Below are calculated values of the mean nearest-neighbour distance and band gap for 9 films with (110) faces. The method is PBE, and the program is GPAW.

```
crystal           crystal structure                     film  mean nearest-neighbour distance (Å)  band gap (eV)
SrC2(110)                    I4/mmm                   14.6 Å                                1.766            1.7
AlBAs2(110)                    C2/m                    3.5 Å                                2.017            0.3
Ta2NbC3(110)                 I4/mmm                    4.5 Å                                2.149            0.0
CuCl(110)               zinc blende                    7.7 Å                                2.226            1.7
CdS(110)                zinc blende                    8.4 Å                                2.499            1.7
LiAl(110)                         –  11 Å, Li at the surface                                2.726            0.0
Li2Lu3AuSn3(110)                  –   7 Å, Li at the surface                                2.791            0.0
LaMgAlAu(110)                 F-43m                    7.6 Å                                2.971            0.0
KCl(110)                  CsCl type                   13.6 Å                                3.285            4.2
```

The mean nearest-neighbour distance is largest for KCl(110), with 3.285 Å. It is smallest for SrC2(110), with 1.766 Å. In this table, the band gap and the mean nearest-neighbour distance show no clear relation.